Computed values for crystals of three elements: longitudinal speed of sound and density

The following data cover 11 crystals of three elements. Their longitudinal speed of sound and density were calculated with GFN1-xTB, using tblite 0.8.0. The column of mean atomic mass follows directly from each formula rather than from the calculations.

\begin{tabular}{lrrr}
\hline
crystal & longitudinal speed of sound (km/s) & density (g/cm³) & mean atomic mass (u) \\
\hline
In5P4N (R3m) & 4.533 & 4.766 & 71 \\
Si4Ge3C (P-43m) & 6.652 & 3.646 & 43 \\
Al6AsP5 (C222) & 6.837 & 2.528 & 33 \\
Si3GeSn2 (Cm) & 5.139 & 4.284 & 66 \\
In5As3P2 (Imm2) & 3.979 & 5.217 & 86 \\
SiGe6Sn5 (P31m) & 4.350 & 5.385 & 88 \\
In6P5N (C222) & 4.594 & 4.761 & 71 \\
Al3Ga4As7 (R3m) & 4.657 & 4.562 & 63 \\
Si2Ge3Sn (Cm) & 5.087 & 4.441 & 65 \\
In3AsP2 (Imm2) & 4.287 & 4.931 & 80 \\
B3P2N (P3m1) & 11.595 & 2.999 & 18 \\
\hline
\end{tabular}

There is a general tendency for a higher longitudinal speed of sound to be accompanied by a lower density. SiGe6Sn5 is an exception: its longitudinal speed of sound is higher than that of In5As3P2 (4.350 km/s against 3.979 km/s), yet its density is higher (5.385 g/cm³ against 5.217 g/cm³).